Calculated band gap and formation energy for crystals of space group C2/m that contain silicon

For 8 crystals of space group C2/m that contain silicon the calculated band gap and formation energy are given below. The calculations used r2SCAN and were run in GPAW. The mean atomic mass needs no calculation, since it follows from the formula of each crystal.

| crystal | band gap (eV) | mean atomic mass (u) | formation energy (eV/atom) |
|---|---|---|---|
| HfSi3O8 | 4.09 | 32.6 | -2.902 |
| SiGe2 | 0.73 | 57.8 | 0.012 |
| SiGe4 | 0.63 | 63.7 | 0.009 |
| HfSi3S8 | 0.62 | 43.3 | -0.674 |
| ZrNbSi4 | 0.00 | 49.4 | -0.516 |
| VW2Si4Ge2 | 0.00 | 75.1 | -0.203 |
| HfCoNiSi2 | 0.00 | 70.5 | -0.708 |
| HfSi3Se8 | 0.00 | 74.5 | -0.404 |

In most pairs of crystals, the one with the higher mean atomic mass has the smaller band gap. The tendency does not hold for SiGe2 and HfSi3S8. Although SiGe2 has the higher mean atomic mass, 57.8 u compared with 43.3 u, its band gap of 0.73 eV is larger than the 0.62 eV of HfSi3S8. The same kind of departure appears for SiGe4 and ZrNbSi4. Here SiGe4 reaches a higher mean atomic mass, 63.7 u as opposed to 49.4 u, and still its band gap is larger, at 0.63 eV compared with 0.00 eV for ZrNbSi4.